# Results for films with (11-20) faces: band gap, electron affinity and ionisation energy

Using GPAW 26.7.0 at the PBE0@PBE level, the band gap, electron affinity and ionisation energy were computed for 12 films with (11-20) faces, and the table below reports them. A prior relaxation with PBE provided the crystal structures on which these calculations are based.

\begin{tabular}{lrrrrr}
\hline
crystal & crystal structure & film & band gap (eV) & electron affinity (eV) & ionisation energy (eV) \\
\hline
K2Sn2SbAs(11-20) & P3m1 & 8.7 Å & 1.7 & 1.402 & 3.1 \\
Al2SbP(11-20) & R3m & 12.4 Å & 1.8 & 3.729 & 5.6 \\
BaMg2P2(11-20) & P-3m1 & 6.6 Å & 2.2 & 2.444 & 4.6 \\
Mg2PBr(11-20) & R3m & 12.7 Å & 2.4 & 3.571 & 6.0 \\
Li2ZnCdP2(11-20) & R3m & 8.4 Å & 2.5 & 2.551 & 5.0 \\
YAl2InN4(11-20) & P3m1 & 6.8 Å & 3.2 & 2.489 & 5.6 \\
CdS(11-20) & wurtzite & 10.5 Å & 3.3 & 3.808 & 7.1 \\
AlP(11-20) & wurtzite & 7.8 Å & 3.3 & 3.360 & 6.7 \\
AlGaInP3(11-20) & P3m1 & 4.0 Å & 3.5 & 3.038 & 6.5 \\
BaHgO2(11-20) & R-3m & 8.4 Å & 4.4 & 1.494 & 5.9 \\
SiC(11-20) & wurtzite & 6.2 Å, H-capped & 5.1 & 1.180 & 6.3 \\
NaYF4(11-20) & R-3m & 7.9 Å & 9.0 & 0.871 & 9.9 \\
\hline
\end{tabular}

Looking at the band gap column, NaYF4(11-20) stands at the top with 9.0 eV, whereas K2Sn2SbAs(11-20), at 1.7 eV, has the smallest band gap of the table. For most pairs of crystals in the table, the one whose band gap is larger also has the higher ionisation energy. The comparison between SiC(11-20) and CdS(11-20) departs from this pattern, since SiC(11-20) has the larger band gap, 5.1 eV against 3.3 eV, while its ionisation energy is lower, 6.3 eV against 7.1 eV. Averaged over the 6 crystals that contain phosphorus, the band gap is 2.6 eV. For the rest of the table the mean is 4.5 eV.